Table of band gaps, calculated with r2SCAN in Quantum ESPRESSO, covering 17 crystals that contain lithium. Before these runs the structures were relaxed with a different method, PBEsol. The mean atomic mass needs no calculation beyond the formula.

```
crystal,structure,mean atomic mass (u),band gap (eV)
Li2Ag3Au3,P-6m2,116.0,0.000
Ba3Li,Fm-3m,104.7,0.000
RbLiI2,P4/mmm,86.6,3.980
RbLi3I4,Pm-3m,76.7,4.181
Sr3Li,Fm-3m,67.5,0.000
LiI,rock salt,66.9,5.308
CsLiTa2O6,R3m,59.8,2.882
LiTaO3,R3c,47.2,3.861
LiAgO,P4/mmm,43.6,0.000
Li2HfMoO6,R3,38.4,2.860
Li3TaNb2O9,Cm,35.4,3.128
LiNbO3,R-3c,29.6,3.015
Na5Li3HfO6,R3,27.4,3.719
Li2CS2O,Cc,17.7,2.254
Li8S3O,Pm-3m,14.0,3.563
LiF,rock salt,13.0,10.283
Li3P,P6_3/mmc,12.9,1.066
```

Between the band gap and the mean atomic mass there is no clear connection in this set.